Crystals of space group P6_3/mmc and their minimum optical phonon frequency, elastic constant C44 and elastic constant C13

We calculated minimum optical phonon frequency, elastic constant C44 and elastic constant C13 for 13 crystals of space group P6_3/mmc with PET-OMat-S, using UPET, and put the results in the table below.

```
crystal	min. optical phonon at Γ (cm⁻¹)	C44 (GPa)	C13 (GPa)
MoB2	117	213	176.57
VCrN2	160	245	158.67
RuMoN2	73	78	157.59
FeRu3	107	146	153.04
ScReC2	97	179	141.77
Ti3CrC2	56	76	141.47
Pd2Si	-139	56	130.28
Al2Re	111	168	128.75
NiPdSi	-103	69	123.63
Ti2SnP	74	87	85.27
PrCdAu	34	19	39.27
La2Ge	55	28	29.87
Na3Sb	41	7	3.91
```

The range of minimum optical phonon frequency runs from -139 cm⁻¹ for Pd2Si up to 160 cm⁻¹ for VCrN2. Roughly speaking, crystals with a higher minimum optical phonon frequency tend to have a higher elastic constant C44 too. It doesn't hold for Na3Sb compared with Pd2Si. Its minimum optical phonon frequency is higher (41 cm⁻¹ against -139 cm⁻¹), yet its elastic constant C44, at 7 GPa, is lower than that of Pd2Si, at 56 GPa.

In this table, a negative phonon frequency is how an imaginary frequency gets written down. If you see one, the structure isn't stable in this form.